The table below lists the formation energy, density and mean nearest-neighbour distance of 12 crystals that contain potassium, calculated with SevenNet-l3i5 in SevenNet. Mean atomic masses were taken from the formulas, not from the calculations.

| crystal | structure | formation energy (eV/atom) | mean atomic mass (u) | density (g/cm³) | mean nearest-neighbour distance (Å) |
|---|---|---|---|---|---|
| K4BeP2 | R-3m | -0.4131 | 32 | 1.7 | 2.7434 |
| K4HgP2 | R-3m | -0.4074 | 60 | 2.7 | 2.9433 |
| KNbF6 | P4_2/mcm | -3.1455 | 31 | 2.8 | 2.0309 |
| K2CuSbCl6 | Fm-3m | -1.2452 | 48 | 2.9 | 2.7479 |
| KScO2 | R-3m | -2.7654 | 29 | 3.4 | 2.3117 |
| KNbO3 | P4mm | -2.4457 | 36 | 4.4 | 2.1190 |
| KInSe2 | R-3m | -0.8683 | 78 | 4.6 | 2.9469 |
| KNaTaNbO6 | R3 | -2.5342 | 43 | 5.5 | 2.0882 |
| K2TaNbO6 | P4/mmm | -2.5520 | 45 | 5.6 | 2.1856 |
| KSrFe4As4 | C2/m | -0.4462 | 65 | 5.7 | 2.5128 |
| KLaHf2O6 | Amm2 | -3.3000 | 63 | 7.4 | 2.1879 |
| KLuIrO4 | I4mm | -1.7366 | 67 | 8.4 | 2.0798 |

- There is a clear tendency in the table. Crystals whose mean nearest-neighbour distance is larger usually have a formation energy that is higher.
- Not every pair follows this. For KScO2 and KLuIrO4 the mean nearest-neighbour distance is 2.3117 Å and 2.0798 Å, and the formation energy is -2.7654 eV/atom and -1.7366 eV/atom, so KScO2 has the larger mean nearest-neighbour distance but the lower formation energy.
- KLaHf2O6 is another exception: its mean nearest-neighbour distance is larger than that of KNaTaNbO6 (2.1879 Å against 2.0882 Å), yet its formation energy is lower (-3.3000 eV/atom against -2.5342 eV/atom).
- Take the 6 crystals that contain oxygen. Their mean formation energy is -2.5556 eV/atom, against -1.0876 eV/atom for the others.

Keep in mind that such calculations cannot show whether every one of these crystals can be made, and some are known only on paper.